Calculated elastic constant C44, transverse speed of sound and formation energy for crystals of three elements

Below are calculated values of the elastic constant C44, transverse speed of sound and formation energy for 8 crystals of three elements. The method throughout was PET-OMat-S, run in UPET.

```json
[
  {"crystal": "RbSnBr3 (cubic perovskite)", "C44 (GPa)": 4, "transverse speed of sound (km/s)": 1.503, "formation energy (eV/atom)": -1.310},
  {"crystal": "LaMg2Ge2 (P-3m1)", "C44 (GPa)": 27, "transverse speed of sound (km/s)": 2.306, "formation energy (eV/atom)": -0.497},
  {"crystal": "ZrTaSi2 (P4/mmm)", "C44 (GPa)": 25, "transverse speed of sound (km/s)": 2.664, "formation energy (eV/atom)": -0.379},
  {"crystal": "Al4CoRh (R-3m)", "C44 (GPa)": 32, "transverse speed of sound (km/s)": 2.696, "formation energy (eV/atom)": -0.491},
  {"crystal": "FePdRh2 (P4mm)", "C44 (GPa)": 105, "transverse speed of sound (km/s)": 2.812, "formation energy (eV/atom)": 0.004},
  {"crystal": "HfTiSi (P-62m)", "C44 (GPa)": 97, "transverse speed of sound (km/s)": 3.022, "formation energy (eV/atom)": -0.724},
  {"crystal": "Mn2Fe3Co3 (R-3m)", "C44 (GPa)": 77, "transverse speed of sound (km/s)": 3.220, "formation energy (eV/atom)": 0.018},
  {"crystal": "Al2NiRh (P4/mmm)", "C44 (GPa)": 111, "transverse speed of sound (km/s)": 3.245, "formation energy (eV/atom)": -0.848}
]
```

By and large, the elastic constant C44 rises with the transverse speed of sound. Crystals whose transverse speed of sound is higher tend to have an elastic constant C44 that is higher. Mn2Fe3Co3 goes against this: its transverse speed of sound is higher than that of FePdRh2 (3.220 km/s against 2.812 km/s), yet its elastic constant C44 is lower (77 GPa against 105 GPa). The transverse speed of sound is highest for Al2NiRh (3.245 km/s) and lowest for RbSnBr3 (1.503 km/s).